Each row is one of 14 films that contain tin. The columns hold the mean nearest-neighbour distance and surface energy. We calculated them in VASP 6.6.1 with PBEsol.

```
crystal         crystal structure    film  mean nearest-neighbour distance (Å)  surface energy (J/m²)
Ni3Sn4(001)                  C2/m  10.0 Å                                 2.54                    1.1
AuSn3(110)                 P4/mmm   4.2 Å                                 2.79                    0.6
AlAuSn2(11-20)              P-3m1   9.0 Å                                 2.70                    0.6
CoCuSn2(10-10)              P-3m1   6.9 Å                                 2.49                    1.2
Cu2AgSn(100)                 Pmmn   4.4 Å                                 2.66                    1.0
SnSb(001)               rock salt   9.1 Å                                 2.98                    0.4
Hf3SnO8(001)                 Immm   3.4 Å                                 2.03                    2.2
SnP(110)                     I4mm  13.5 Å                                 2.62                    0.6
SnSe(001)               rock salt  11.9 Å                                 2.76                    0.2
PdSn(001)                    Pnma   6.3 Å                                 2.65                    1.1
Li2SnPb(110)              Heusler   7.4 Å                                 2.98                    0.6
Sn3N4(0001)                P6_3/m   3.4 Å                                 2.02                    0.9
TiNiSn(110)          half-Heusler  10.4 Å                                 2.48                    2.1
Ag3Sn(0001)              P6_3/mmc   9.5 Å                                 2.90                    0.7
```

The surface energy and the mean nearest-neighbour distance mostly move in opposite directions here. Where the surface energy is higher, the mean nearest-neighbour distance is usually smaller. Compare Li2SnPb(110) with SnSe(001). The surface energy is 0.6 J/m² for Li2SnPb(110) and 0.2 J/m² for SnSe(001). By the tendency, you would expect the opposite of what we find: the mean nearest-neighbour distance of Li2SnPb(110) is larger, 2.98 Å against 2.76 Å.